Calculations with PW91 in SIESTA 5.4.2 supply the density and volume per atom of 19 crystals of space group Pmm2, which the following table sets side by side. The mean atomic mass does not come from the calculations. It follows directly from the chemical formula.

| crystal | density (g/cm³) | volume per atom (Å³) | mean atomic mass (u) |
|---|---|---|---|
| KScSn2O6 | 4.912 | 14.1 | 41.75 |
| SrCaHfTiO6 | 5.617 | 13.3 | 45.00 |
| ZrHfNb2O8 | 7.277 | 11.1 | 48.63 |
| Mg4TeSe2S | 3.052 | 28.2 | 51.85 |
| SrHfTiSnO6 | 6.423 | 13.7 | 52.87 |
| Sr2NbBiO6 | 5.418 | 17.6 | 57.31 |
| SrHfTiPbO6 | 7.540 | 13.6 | 61.72 |
| Zr3Si5Ge8 | 4.242 | 24.3 | 62.20 |
| V2W2CN3 | 11.179 | 9.7 | 65.45 |
| NbNi6Mo | 9.268 | 12.1 | 67.63 |
| HfTi2Pb3O9 | 8.426 | 13.7 | 69.32 |
| Ta3Si5Ge8 | 5.741 | 22.9 | 79.02 |
| Si5Ge8Pb3 | 5.285 | 26.4 | 83.94 |
| SiGeSn2 | 4.789 | 29.3 | 84.53 |
| PbSnS2 | 6.118 | 26.5 | 97.51 |
| CuAg2Sn | 9.165 | 18.0 | 99.50 |
| Cd4PTe2Br | 5.017 | 33.7 | 101.96 |
| SrHgPI | 5.365 | 34.5 | 111.52 |
| W2SiGe | 12.285 | 15.8 | 117.10 |

The volume per atom ranges from 9.7 Å³ for V2W2CN3 up to 34.5 Å³ for SrHgPI. Crystals with a higher density mostly have a smaller volume per atom. Compare PbSnS2 with KScSn2O6. The density is higher for PbSnS2, 6.118 g/cm³ against 4.912 g/cm³, and still the volume per atom of PbSnS2 is larger: 26.5 Å³ against 14.1 Å³. PbSnS2 has the larger volume per atom, yet it is the denser of the two. The reason is that its atoms are heavier on average, at 97.51 u against 41.75 u for KScSn2O6, and density is mean atomic mass divided by volume per atom. Compare Sr2NbBiO6 and SrHgPI: almost equal in density (5.418 g/cm³ and 5.365 g/cm³), they part ways in volume per atom (17.6 Å³ and 34.5 Å³).

PW91 usually gives volumes slightly larger than measured ones, and so densities that are slightly too low.